Films with (100) faces: calculated band gap and ionisation energy

Below are calculated values of the band gap and ionisation energy for 16 films with (100) faces, obtained with PBE in VASP 6.6.1.

```
crystal,crystal structure,film,band gap (eV),ionisation energy (eV)
LaZnSbO(100),P4/nmm,6.4 Å,0.179,2.9
TiBrCl(100),P4/nmm,4.6 Å,0.290,3.5
BaCdSbF(100),P4/nmm,4.6 Å,0.675,3.7
Si3Pb2C5(100),C2,3.7 Å,0.365,4.0
Cd2SnTe3(100),I4/mmm,4.4 Å,1.010,5.0
Al2GaAs3(100),I-4m2,8.0 Å,1.133,5.2
AlGa2As2P(100),Imm2,6.0 Å,0.383,5.2
ZrSiO4(100),I-4m2,7.5 Å,3.082,5.8
HfSnO4(100),C2/m,15.8 Å,1.662,6.0
HfTiO4(100),C2/m,10.3 Å,2.341,6.0
Mg2Ti3O8(100),C2/m,9.7 Å,3.076,6.1
Na5Br4Cl(100),I4/mmm,4.2 Å,3.895,6.2
Zn3SO2(100),Imm2,3.5 Å,2.506,6.2
LuInO3(100),C2/m,17.5 Å,2.020,6.2
BeO(100),P4_2/mnm,11.6 Å,5.749,6.9
MgTa2O6(100),P4_2/mnm,9.5 Å,3.245,8.0
```

Of all the crystals listed, BeO(100) has the largest band gap (5.749 eV) and LaZnSbO(100) the smallest (0.179 eV). On the whole, crystals with a larger band gap also tend to have a higher ionisation energy, although the trend is not without exceptions. A counterexample is ZrSiO4(100), whose band gap (3.082 eV) is larger than that of LuInO3(100) (2.020 eV) but whose ionisation energy (5.8 eV) is lower than the value for LuInO3(100) (6.2 eV).